The table below lists the distance to the site's neighbours and maximum gap near the Fermi level of 12 point defects in crystals that contain gallium, all calculated with r2SCAN in VASP.

```
crystal      crystal structure                      defect  mean distance to neighbours (Å)  max. gap near the Fermi level (eV)
Sc5GaN6                  P-3m1  Hf-doped, cell of 48 atoms                           2.2118                                0.59
Al5GaAs2P4                  Cm                     8.33% C                           2.0088                                1.80
Al2GaN3                   Pmmm  Sc-doped, cell of 48 atoms                           2.1562                                2.45
Sc4Ga2InN7                I4mm                     14.3% O                           2.3235                                1.05
AlGa4As5                   R3m  Sn-doped, cell of 30 atoms                           2.6431                                0.85
GaAlAs2                    R3m  Cd-doped, cell of 28 atoms                           2.5981                                1.12
AlGaSbAs                    Pm                    12.5% Ge                           2.6026                                0.36
Ga2InN3                     R3   P-doped, cell of 24 atoms                           2.3315                                1.13
GaAlN2                    P3m1  Sn-doped, cell of 32 atoms                           2.1094                                2.53
AlGaAsP                   Pmm2  Zn-doped, cell of 32 atoms                           2.4050                                1.49
Al3Ga2InSb6               P3m1  Mg-doped, cell of 36 atoms                           2.7784                                0.41
AlGaIn2As4                 R3m  Si-doped, cell of 32 atoms                           2.4701                                0.20
```

As for the maximum gap near the Fermi level, the two ends of the range are marked by Sn-doped GaAlN2 with 2.53 eV and by Si-doped AlGaIn2As4 with 0.20 eV. If you plot the distance to the site's neighbours against the maximum gap near the Fermi level, most points follow a falling trend, so a larger maximum gap near the Fermi level usually means a smaller distance to the site's neighbours. Contrary to this tendency, Sn-doped AlGa4As5 has a larger maximum gap near the Fermi level than Si-doped AlGaIn2As4 (0.85 eV against 0.20 eV), while its distance to the site's neighbours is larger (2.6431 Å against 2.4701 Å).